Crystals of space group Fd-3m that contain oxygen: longitudinal speed of sound and volume per atom

Calculated data: longitudinal speed of sound and volume per atom of 6 crystals of space group Fd-3m that contain oxygen. Method: MACE-MPA-0. Program: MACE.

```
crystal   longitudinal speed of sound (km/s)  volume per atom (Å³)
Lu2Zr2O7                                 6.1                12.986
Lu2Hf2O7                                 5.8                12.700
Hg2Ir2O7                                 4.8                12.689
Lu2Ti2O7                                 6.7                11.476
CdNiO2                                   6.2                11.442
Lu2Si2O7                                 7.0                 9.892
```

For volume per atom, the top value is 12.986 Å³, for Lu2Zr2O7. The bottom value is 9.892 Å³, for Lu2Si2O7. A larger volume per atom mostly goes with a lower longitudinal speed of sound in this table. Compare Lu2Zr2O7 with Hg2Ir2O7. Lu2Zr2O7 has the larger volume per atom (12.986 Å³ against 12.689 Å³), but its longitudinal speed of sound is higher (6.1 km/s against 4.8 km/s). The series Lu2Ti2O7 11.476 Å³, Lu2Zr2O7 12.986 Å³, Lu2Hf2O7 12.700 Å³ replaces one element by the next one down its group. The volume per atom goes up at some steps and down at others.